The minimum direct gaps given here for 16 crystals that contain zirconium are calculated values, obtained with PBEsol in CP2K 2026.2. The geometries were taken from an earlier relaxation with r2SCAN. The column of mean atomic mass is taken from the formulae and does not depend on the calculations.

```
crystal     structure  minimum direct gap (eV)  mean atomic mass (u)
ZrO2           Pca2_1                    3.966                 41.07
BaZr2PbO6          Cm                    3.749                 62.30
Zr2HfO6        I4/mmm                    3.693                 50.77
ZrHf2O6          Immm                    3.595                 60.47
ZrHfO4           Cmmm                    3.521                 55.62
Li2MgZrO4       I-4m2                    3.301                 24.18
BaCaZr2O6       Fm-3m                    3.139                 45.59
BaZr2SnO6        Pmm2                    2.833                 53.45
BaSrZrPbO6      F-43m                    2.552                 61.94
ZrSnPb2O6      P4/mmm                    2.245                 72.03
ZrTi2Pb3O9         Pm                    2.110                 63.50
BaZrTiSnO6       P4mm                    1.999                 49.11
Zr2N2O             Cc                    1.974                 45.29
Zr2TiO6        I4/mmm                    1.510                 36.26
ZrHfGe2O8        Amm2                    1.033                 45.25
Ca2ZrSnS6      P2_1/c                    0.685                 48.25
```

The mean atomic mass shows no clear dependence on the minimum direct gap among these crystals. With 3.966 eV, the minimum direct gap of ZrO2 is the largest in the table. That of Ca2ZrSnS6, 0.685 eV, is the smallest. Averaged over the 3 crystals that contain titanium, the minimum direct gap is 1.873 eV, compared with 2.791 eV for the rest of the table.

It cannot be concluded from these calculations that all of the crystals can be made. Some exist only on paper.